### Lattice parameter a and elastic constant C13 of crystals of space group P-4m2 that contain sulfur

Values of lattice parameter a and elastic constant C13 for 16 crystals of space group P-4m2 that contain sulfur follow. They were calculated with MACE-MPA-0 in MACE.

```json
[
  {"crystal": "Zn2SeS", "a (Å)": 3.9518, "C13 (GPa)": 51.20},
  {"crystal": "HgPbS2", "a (Å)": 4.4470, "C13 (GPa)": 31.43},
  {"crystal": "Al3CuP2S2", "a (Å)": 3.8432, "C13 (GPa)": 68.55},
  {"crystal": "TlCuS2", "a (Å)": 4.0231, "C13 (GPa)": 42.44},
  {"crystal": "ZnHgTeS", "a (Å)": 4.2669, "C13 (GPa)": 37.75},
  {"crystal": "ZrSnS4", "a (Å)": 4.3920, "C13 (GPa)": 33.96},
  {"crystal": "CuHgTeS", "a (Å)": 4.1181, "C13 (GPa)": 43.03},
  {"crystal": "HfSnS4", "a (Å)": 4.3488, "C13 (GPa)": 29.23},
  {"crystal": "La2MoSbS2", "a (Å)": 3.9605, "C13 (GPa)": 44.75},
  {"crystal": "ZnBeS2", "a (Å)": 3.6316, "C13 (GPa)": 63.03},
  {"crystal": "MgZnS2", "a (Å)": 3.9399, "C13 (GPa)": 53.98},
  {"crystal": "Cd2SeS", "a (Å)": 4.3109, "C13 (GPa)": 40.03},
  {"crystal": "Al2CS", "a (Å)": 3.4620, "C13 (GPa)": 77.90},
  {"crystal": "HfTiS4", "a (Å)": 4.2830, "C13 (GPa)": 56.91},
  {"crystal": "MgHgS2", "a (Å)": 4.1487, "C13 (GPa)": 45.08},
  {"crystal": "TiNbS4", "a (Å)": 4.2670, "C13 (GPa)": 78.06}
]
```

The highest elastic constant C13 belongs to TiNbS4, at 78.06 GPa. The lowest elastic constant C13 belongs to HfSnS4, at 29.23 GPa. On the whole, the lattice parameter a is smaller where the elastic constant C13 is higher. The trend does not hold for TiNbS4 and Zn2SeS. TiNbS4 has the higher elastic constant C13, 78.06 GPa against 51.20 GPa, but its lattice parameter a is larger, 4.2670 Å against 3.9518 Å.